For 14 crystals of 5 elements, the effective electron mass, volume per atom and effective hole mass were calculated with PBE+D3(BJ) using VASP 6.6.1, and the results are collected below.

```
crystal        structure  electron mass (mₑ)  volume per atom (Å³)  hole mass (mₑ)
MgCdGeSnO6            R3               0.224                11.207           2.034
SiGe2CN4O2            P1               0.576                11.183           1.624
CuH4C5SN3           P2_1               6.087                11.379           1.520
W3MoTe2Se4S2          Pm               0.555                20.313           0.915
Al2Ga2Te2SeS        P3m1               0.162                26.591           0.308
Ga6In6TeSe5S6       P31m               0.118                25.738           0.305
Bi2Sb2TeSe2S3         Cm               0.168                26.256           0.288
Al3GaTe2SeS         P3m1               0.445                26.451           0.281
Bi2Sb6Te6SeS5         Pm               0.156                28.078           0.262
Bi4Sb4Te6SeS5         Pm               0.234                28.481           0.226
Ga3In9TeSe6S5       P31m               0.109                27.640           0.207
Al2GaIn3As3P3       P31m               0.085                24.090           0.161
GaIn3TeSe2S         P31m               0.090                29.226           0.159
Ga3In9TeSe9S2       P31m               0.082                28.063           0.142
```

A larger volume per atom tends to come with a smaller effective hole mass in this table. Al2Ga2Te2SeS and Al2GaIn3As3P3 go against this: Al2Ga2Te2SeS has a volume per atom of 26.591 Å³ and Al2GaIn3As3P3 one of 24.090 Å³, but the effective hole mass is 0.308 mₑ for Al2Ga2Te2SeS and 0.161 mₑ for Al2GaIn3As3P3, so that of Al2Ga2Te2SeS is larger. The same break in the trend shows up for Bi2Sb6Te6SeS5 and Ga3In9TeSe6S5. Although Bi2Sb6Te6SeS5 has the larger volume per atom of the two (28.078 Å³ versus 27.640 Å³), its effective hole mass (0.262 mₑ) is larger than that of Ga3In9TeSe6S5 (0.207 mₑ). Averaged over the 10 crystals that contain selenium, the volume per atom is 26.684 Å³. For the rest it is 14.465 Å³.